## Summary of computed bulk modulus and volume per atom for crystals of three elements

Calculations with SevenNet-0, carried out in SevenNet 0.13.0, gave the bulk modulus and volume per atom of 10 crystals of three elements shown in the table.

| crystal | bulk modulus (GPa) | volume per atom (Å³) |
|---|---|---|
| SiGeO4 (Pmmm) | 252.96 | 8.87 |
| Ti3VO8 (Cm) | 164.75 | 12.19 |
| MgZn4O5 (R3m) | 126.03 | 12.39 |
| CoIrSi2 (Pmn2_1) | 172.36 | 13.13 |
| Y3NbO7 (Cmcm) | 133.45 | 13.48 |
| TiTa2Al9 (C2/m) | 121.15 | 15.96 |
| Y2AlN3 (P6_3mc) | 126.21 | 16.09 |
| HfTiSe4 (Pc) | 63.87 | 23.16 |
| Ge3SnSe4 (Cmmm) | 59.76 | 24.22 |
| Zn6TeSe5 (P3m1) | 54.09 | 24.62 |

When the crystals were compared pairwise, the one with the larger volume per atom usually had the lower bulk modulus. An exception was Y3NbO7, whose volume per atom of 13.48 Å³ exceeded the 12.39 Å³ of MgZn4O5, while its bulk modulus of 133.45 GPa was higher than the 126.03 GPa of MgZn4O5.